**Density and mean nearest-neighbour distance for a set of crystals of two elements**

The table below lists the density and mean nearest-neighbour distance of 10 crystals of two elements, calculated with GAM in VASP 6.6.1. The column with the mean atomic mass was not calculated in the simulations but taken from the formula of each crystal.

| crystal | density (g/cm³) | mean atomic mass (u) | mean nearest-neighbour distance (Å) |
|---|---|---|---|
| BeS (zinc blende) | 2.3 | 21 | 2.1295 |
| InS (I4/mmm) | 4.0 | 73 | 2.7008 |
| BeTe (zinc blende) | 4.8 | 68 | 2.4842 |
| Y2O3 (P-3m1) | 5.4 | 45 | 2.2870 |
| WO3 (P4/nmm) | 6.6 | 58 | 1.8089 |
| RuSe2 (rutile) | 6.7 | 86 | 2.4842 |
| RuO2 (rutile) | 6.8 | 44 | 1.9678 |
| VGa (Cmcm) | 7.1 | 60 | 2.5381 |
| NbPt (CsCl type) | 13.9 | 144 | 2.8155 |
| Pt2Mo (I4/mmm) | 17.1 | 162 | 2.7446 |

- With 2.8155 Å, the mean nearest-neighbour distance of NbPt is the largest in this table. The mean nearest-neighbour distance of WO3, 1.8089 Å, is the smallest.
- On the whole, the mean nearest-neighbour distance rises with the mean atomic mass: where the mean atomic mass is higher, the mean nearest-neighbour distance is mostly larger too.
- Not every pair fits. Take WO3 (mean atomic mass 58 u, mean nearest-neighbour distance 1.8089 Å) and BeS (mean atomic mass 21 u, mean nearest-neighbour distance 2.1295 Å): WO3 has the higher mean atomic mass, yet its mean nearest-neighbour distance is smaller.